Work function, mean nearest-neighbour distance and surface energy across a set of films with (0001) faces

For this exercise we calculated the work function, mean nearest-neighbour distance and surface energy of 13 films with (0001) faces with PBEsol, using GPAW 26.7.0, and collected the results in the table.

```
crystal       crystal structure    film  work function (eV)  mean nearest-neighbour distance (Å)  surface energy (J/m²)
Te(0001)                 P3_121  15.9 Å                4.46                                2.839                   0.48
Cu(0001)                    hcp   8.3 Å                4.91                                2.521                   1.60
CrSi2(0001)              P6_222   4.2 Å                4.64                                2.427                   2.15
Zn(0001)                    hcp   7.0 Å                4.35                                2.635                   0.54
BaSn3(0001)            P6_3/mmc   5.4 Å                2.98                                3.194                   0.49
Li3Ga2(0001)               R-3m  18.4 Å                4.33                                2.625                   1.90
Y(0001)                     hcp   8.4 Å                3.38                                3.434                   1.09
TaGe2(0001)              P6_222   9.0 Å                4.41                                2.607                   2.05
Cd(0001)                    hcp  10.6 Å                3.99                                2.994                   0.36
Ti3Al(0001)            P6_3/mmc   6.9 Å                4.26                                2.775                   2.22
Ag(0001)                    hcp   9.4 Å                4.58                                2.849                   1.03
Ge(0001)                    hcp   7.5 Å                4.37                                2.909                   0.65
MoSn2(0001)              P6_222   4.9 Å                4.32                                2.759                   1.30
```

Of the crystals in the table, Cu(0001) has the largest work function, 4.91 eV, and BaSn3(0001) has the smallest, 2.98 eV. Compare the mean nearest-neighbour distance with the work function: where the first is larger, the second is usually smaller. Compare Ag(0001) with Li3Ga2(0001). Although Ag(0001) has the larger mean nearest-neighbour distance of the two (2.849 Å against 2.625 Å), its work function of 4.58 eV is larger than the 4.33 eV of Li3Ga2(0001).